## Table of Debye temperature and Poisson's ratio for crystals that contain titanium

The table lists Debye temperature and Poisson's ratio for 9 crystals that contain titanium, all calculated at the HSE06 level with the unnamed plane-wave code.

```json
[
  {"crystal": "TiAl", "structure": "P4/mmm", "elastic Debye temperature (K)": 610.4, "Poisson's ratio": 0.2188},
  {"crystal": "HfTi2C3", "structure": "Immm", "elastic Debye temperature (K)": 741.6, "Poisson's ratio": 0.1979},
  {"crystal": "Ti3N2", "structure": "R-3m", "elastic Debye temperature (K)": 820.7, "Poisson's ratio": 0.2245},
  {"crystal": "Ti6AlSnC2", "structure": "Fm-3m", "elastic Debye temperature (K)": 559.3, "Poisson's ratio": 0.2789},
  {"crystal": "Ti3N", "structure": "P6_322", "elastic Debye temperature (K)": 583.3, "Poisson's ratio": 0.2982},
  {"crystal": "TiNbMo2", "structure": "F-43m", "elastic Debye temperature (K)": 324.0, "Poisson's ratio": 0.3897},
  {"crystal": "TiMnIrGe", "structure": "F-43m", "elastic Debye temperature (K)": 483.8, "Poisson's ratio": 0.2620},
  {"crystal": "HfTiO4", "structure": "I4_1md", "elastic Debye temperature (K)": 580.8, "Poisson's ratio": 0.2944},
  {"crystal": "Ti2Zn", "structure": "P6_3/mmc", "elastic Debye temperature (K)": 388.0, "Poisson's ratio": 0.3253}
]
```

Sorting by Poisson's ratio puts the crystals roughly, but not strictly, in order of falling Debye temperature. Ti3N and TiMnIrGe go against this: Ti3N has the higher Poisson's ratio (0.2982 against 0.2620), yet its Debye temperature is higher, 583.3 K against 483.8 K. The Debye temperature ranges from 324.0 K for TiNbMo2 to 820.7 K for Ti3N2.